## Computed c-axis lattice thermal conductivity at 300 K, elastic constant C33, elastic constant C13 and maximum zone-centre phonon frequency without LO shift for crystals of space group R-3c

Below are PBEsol values of c-axis lattice thermal conductivity at 300 K, elastic constant C33, elastic constant C13 and maximum zone-centre phonon frequency without LO shift for 6 crystals of space group R-3c, all calculated with Quantum ESPRESSO 7.5.

```
crystal  c-axis lattice thermal conductivity at 300 K (W/(m K))  C33 (GPa)  C13 (GPa)  max. phonon at Γ, no LO shift (cm⁻¹)
CaGeO3                                                        2         78         45                                   795
CaSiO3                                                        5         84         47                                  1072
CaCO3                                                         3         87         60                                  1432
MgSiO3                                                        4        148         44                                  1050
MgCO3                                                        15        148         60                                  1448
ZnCO3                                                         5        156         82                                  1405
```

In most cases, the higher the elastic constant C13, the higher the maximum zone-centre phonon frequency without LO shift. The trend does not hold for ZnCO3 and MgCO3, among others: ZnCO3 has the higher elastic constant C13 of the two (82 GPa against 60 GPa) but a lower maximum zone-centre phonon frequency without LO shift (1405 cm⁻¹ against 1448 cm⁻¹).